**Net spin moments per atom of crystals that contain tantalum**

For 10 crystals that contain tantalum, the net spin moments per atom were obtained from r2SCAN calculations carried out in the unnamed plane-wave code, and the results are compiled below. Structural relaxation was performed separately, using PBE, before the properties were computed. The mean atomic mass column is determined by the formula of each crystal, not by the calculations.

```
crystal            mean atomic mass (u)  net moment per atom (μB)
TiTaAl4Co6 (Pmm2)                  57.5                     0.279
Ti2TaVO8 (P1)                      38.0                     0.167
TiTaO4 (P2_1/c)                    48.8                     0.165
HfTaAl4Co6 (Pmm2)                  68.4                     0.286
TaCo3Ir3Mo (Pm)                   128.8                     0.364
Ta2VMoO8 (Cm)                      53.1                     0.250
ScTaFeCo (P4mm)                    85.2                     0.287
Ca2TaRuO6 (I4/m)                   45.8                     0.100
HfTa3Mn2Sb2 (Pm)                  134.3                     0.495
HfTa3Cr2N6 (Pmm2)                  75.8                     0.477
```

Crystals with a larger net spin moment per atom tend to show a higher mean atomic mass as well. An exception is provided by Ti2TaVO8 and TiTaO4: Ti2TaVO8 has the larger net spin moment per atom (0.167 μB against 0.165 μB), yet its mean atomic mass is lower (38.0 u against 48.8 u).

The upper end of the net spin moment per atom range is occupied by HfTa3Mn2Sb2 (0.495 μB) and the lower end by Ca2TaRuO6 (0.100 μB). A mean net spin moment per atom of 0.171 μB is found for the 4 crystals that contain oxygen, and of 0.365 μB for the others.